For each of the 8 point defects in crystals that contain nitrogen below, the gap between filled and empty levels and maximum atomic spin moment were calculated with PBE+D3(BJ), using SIESTA. Structural relaxation was carried out separately, with PBE, before these values were calculated.

```
crystal    crystal structure                                      defect  gap between filled and empty levels (eV)  max. spin moment of an atom (μB)
Si3N4                 P6_3/m                   C-doped, cell of 28 atoms                                      0.52                               0.7
B3PN2                     Cm   P vacancy (site 2 of 2), cell of 35 atoms                                      0.18                               0.3
GaAlN2                    Cm  Al vacancy (site 1 of 3), cell of 35 atoms                                      0.15                               0.6
GaIn3N4                 P3m1                Ga vacancy, cell of 31 atoms                                      0.05                               0.8
Li4ZnH3N3               Imm2                                     8.33% C                                      0.02                               0.5
Si2GeN4               P2_1/m  Si vacancy (site 2 of 2), cell of 27 atoms                                      0.00                               0.8
Si5GeN8                   Pm  Si vacancy (site 2 of 5), cell of 27 atoms                                      0.00                               0.8
ZnSiN2                  P3m1  N vacancy (next to 1 Si), cell of 35 atoms                                      0.00                               0.2
```

In this table there is no clear relation between the maximum atomic spin moment and the gap between filled and empty levels.